**Formation energy and elastic constant C11 of crystals that contain silicon**

Listed below are 16 crystals that contain silicon, each with its formation energy and elastic constant C11, all calculated with PET-MAD-S 1.6 as implemented in UPET 0.3.1.

| crystal | structure | formation energy (eV/atom) | C11 (GPa) |
|---|---|---|---|
| SiSnPb | P3m1 | 0.3405 | 62.03 |
| ZnSiBi2 | P3m1 | 0.2242 | 72.38 |
| SiGe3Sn2 | P3m1 | 0.0828 | 100.03 |
| Si3Ge2Sn | P3m1 | 0.0843 | 126.69 |
| TiAgPdSi | F-43m | −0.2355 | 157.61 |
| NbWSi2Ge2 | P4mm | −0.1965 | 297.25 |
| Nb4AlSiN2 | P-6m2 | −0.8053 | 302.06 |
| NbSiC | P4/nmm | −0.1575 | 314.49 |
| Nb6AlSiC4 | P-6m2 | −0.6531 | 316.11 |
| Ti4SiC3 | P6_3/mmc | −0.9941 | 353.38 |
| Si4GeC5 | I-4 | −0.2046 | 391.66 |
| MoSi3C4 | P3m1 | −0.0525 | 396.04 |
| Hf5SiN8 | R-3m | −1.6309 | 399.45 |
| SiGe5N8 | F-43m | −0.2172 | 418.34 |
| Zr3Si3N8 | R-3m | −1.1533 | 421.28 |
| SiC | wurtzite | −0.3315 | 459.66 |

The formation energy ranges from −1.6309 eV/atom for Hf5SiN8 to 0.3405 eV/atom for SiSnPb. The table shows a broad inverse tendency: where the formation energy is higher, the elastic constant C11 is usually lower.

One departure concerns MoSi3C4 and TiAgPdSi. With a formation energy of −0.0525 eV/atom, MoSi3C4 exceeds TiAgPdSi (−0.2355 eV/atom), while its elastic constant C11, at 396.04 GPa, is higher than that of TiAgPdSi, at 157.61 GPa. A similar exception is presented by Si4GeC5 and Nb4AlSiN2. Of the two, Si4GeC5 has the higher formation energy (−0.2046 eV/atom and −0.8053 eV/atom, respectively), while its elastic constant C11 of 391.66 GPa is nonetheless higher than the value of 302.06 GPa obtained for Nb4AlSiN2. The 4 crystals that contain nitrogen have a mean formation energy of −0.9517 eV/atom, compared with −0.1745 eV/atom for the remainder.